Calculated values of maximum zone-centre phonon frequency without LO shift and effective electron mass across crystals that contain oxygen

This data set lists the maximum zone-centre phonon frequency without LO shift and effective electron mass of 10 crystals that contain oxygen, all calculated with r2SCAN+D3(BJ) in the unnamed plane-wave code.

```
crystal	structure	max. phonon at Γ, no LO shift (cm⁻¹)	electron mass (mₑ)
Rh2O3	R-3c	635.49	2.8
H4C4NO	C2/c	3208.40	2.2
PaYO4	I4_1/amd	668.95	2.1
CdHg3O4	Pm	585.75	1.6
KHf2BiO6	C2/m	776.84	1.4
La2ReO5	P4/n	763.99	1.2
NaTaO2	P6_3/mmc	683.62	1.1
ThGeO4	I4_1/a	779.53	0.7
CuScO2	R-3m	709.09	0.7
YTlO3	R32	563.55	0.3
```

Of all entries, H4C4NO has the highest maximum zone-centre phonon frequency without LO shift, at 3208.40 cm⁻¹, while YTlO3 has the lowest maximum zone-centre phonon frequency without LO shift, at 563.55 cm⁻¹. In this table, the effective electron mass and the maximum zone-centre phonon frequency without LO shift show no clear relation to each other.